# Point defects in crystals that contain gallium: calculated maximum shift of a host atom and defect formation energy

The following table reports the maximum shift of a host atom and defect formation energy of 8 point defects in crystals that contain gallium. All values were computed at the PET-OMAD-S level with UPET.

| crystal | crystal structure | defect | max. shift of a host atom (Å) | defect formation energy (eV) |
|---|---|---|---|---|
| AlGa4As5 | Cm | Ga vacancy (site 4 of 4), cell of 29 atoms | 0.31 | 3.192 |
| Ga2InSbAs2 | P3m1 | In-on-As antisite (next to 1 Ga and 3 In), cell of 24 atoms | 0.27 | 1.962 |
| Al2Ga4P5N | C2 | Al interstitial, cell of 37 atoms | 0.21 | 1.893 |
| Ga6Sb3As2P | Cm | Ga vacancy (site 2 of 6), cell of 23 atoms | 0.31 | 1.876 |
| AlGaBiAs | R3m | Ga-on-As antisite, cell of 28 atoms | 0.12 | 1.210 |
| BaZnGaPt | R3m | Ga-on-Pt antisite, cell of 32 atoms | 0.06 | 1.131 |
| GaIn2Sb3 | P3m1 | Sb-on-In antisite (site 1 of 2), +2% biaxial strain in the (0001) plane, cell of 24 atoms | 0.08 | 0.912 |
| GaCu6Sn | P-6m2 | Cu vacancy (site 2 of 2), cell of 23 atoms | 0.13 | 0.491 |

Separating the 4 crystals that contain arsenic from the others gives mean values of the maximum shift of a host atom of 0.25 Å and 0.12 Å, respectively. The defect formation energy tends to be higher where the maximum shift of a host atom is larger, although the trend is not strict. One departure from the trend involves the Cu vacancy in GaCu6Sn and the Ga-on-Pt antisite in BaZnGaPt: the Cu vacancy in GaCu6Sn has the larger maximum shift of a host atom of the two (0.13 Å versus 0.06 Å) but the lower defect formation energy (0.491 eV versus 1.131 eV). All defects are neutral, and their energies refer to the exchange of atoms with the pure elements.